# Calculated values of lattice parameter a and Fermi velocity for crystals with the Heusler structure that contain nickel

For 11 crystals with the Heusler structure that contain nickel, the lattice parameter a and Fermi velocity were calculated with r2SCAN using VASP. The results are tabulated below.

| crystal | a (Å) | mean Fermi velocity (×10⁵ m/s) |
|---|---|---|
| HfGaNi2 | 6.0144 | 3.73 |
| Ni2HgGe | 6.0769 | 5.50 |
| TiInNi2 | 6.0719 | 3.06 |
| Y2NiIr | 6.7951 | 6.19 |
| MnAlNi2 | 5.7641 | 4.44 |
| LiGa2Ni | 5.8404 | 10.39 |
| ZrGaNi2 | 6.0616 | 3.42 |
| Dy2NiIr | 6.7554 | 1.00 |
| NiAg2Sn | 6.4490 | 6.85 |
| MgNi2Sb | 6.1102 | 6.55 |
| LiNi2Sn | 5.9473 | 5.38 |

The lattice parameter a and the Fermi velocity showed no evident connection across these crystals. LiGa2Ni had the highest Fermi velocity, at 10.39 ×10⁵ m/s, and Dy2NiIr the lowest, at 1.00 ×10⁵ m/s.